This entry records formation energy and mean nearest-neighbour distance of 15 crystals of space group Cmmm. The values were calculated with PBEsol, using Quantum ESPRESSO.

| crystal | formation energy (eV/atom) | mean nearest-neighbour distance (Å) |
|---|---|---|
| NbCo2Mo | -0.0148 | 2.6212 |
| TaW3 | -0.0634 | 2.7254 |
| TaNbMo2 | -0.0941 | 2.7429 |
| FeNiPt2 | -0.1719 | 2.6186 |
| TiSi | -0.6237 | 2.6227 |
| TaAsSe2O2 | -1.0236 | 2.2473 |
| Ti2Nb2CN3 | -1.4040 | 2.1362 |
| WMoO5 | -1.8962 | 1.8601 |
| HfGe2SnO8 | -2.1232 | 1.9302 |
| ZnCdF4 | -2.2020 | 2.0615 |
| TiGeO4 | -2.4468 | 1.9126 |
| TaCrO4 | -2.5049 | 1.9739 |
| HfTiW2O8 | -2.6081 | 1.9865 |
| Ca3Ti2SnO9 | -2.8548 | 2.0476 |
| Zr3HfO8 | -3.5212 | 2.0894 |

At the top of the range in formation energy stood NbCo2Mo with -0.0148 eV/atom, and at the bottom Zr3HfO8 with -3.5212 eV/atom. A tendency showed between formation energy and mean nearest-neighbour distance: the two mostly rose together. Against this tendency, WMoO5 had a higher formation energy than Zr3HfO8 (-1.8962 eV/atom and -3.5212 eV/atom) but a smaller mean nearest-neighbour distance (1.8601 Å and 2.0894 Å). Averaged over the 8 crystals that contain oxygen, the formation energy was -2.3723 eV/atom. For the rest it was -0.6534 eV/atom.